Crystals of two elements: Fermi velocities

We calculated the Fermi velocities of 9 crystals of two elements. The method was PBE, and the program was CP2K. The crystal structures were relaxed beforehand with r2SCAN. Note one point about the mean atomic mass. It is taken from the formula, not calculated.

```
crystal	structure	mean atomic mass (u)	mean Fermi velocity (×10⁵ m/s)
AuSn	NiAs type	157.84	11.29
TaAs	wurtzite	127.94	3.67
HgS	NiAs type	116.33	4.17
NbRh	Pmma	97.91	4.02
InP	WC type	72.90	8.46
NbN	NiAs type	53.46	4.62
MoP2	P6/mmm	52.63	5.57
MoB2	P6/mmm	39.19	6.46
NbC2	P6/mmm	38.98	8.34
```

Knowing the mean atomic mass of a crystal here does not tell us much about its Fermi velocity. AuSn has the highest Fermi velocity in the table, 11.29 ×10⁵ m/s. TaAs has the lowest, 3.67 ×10⁵ m/s.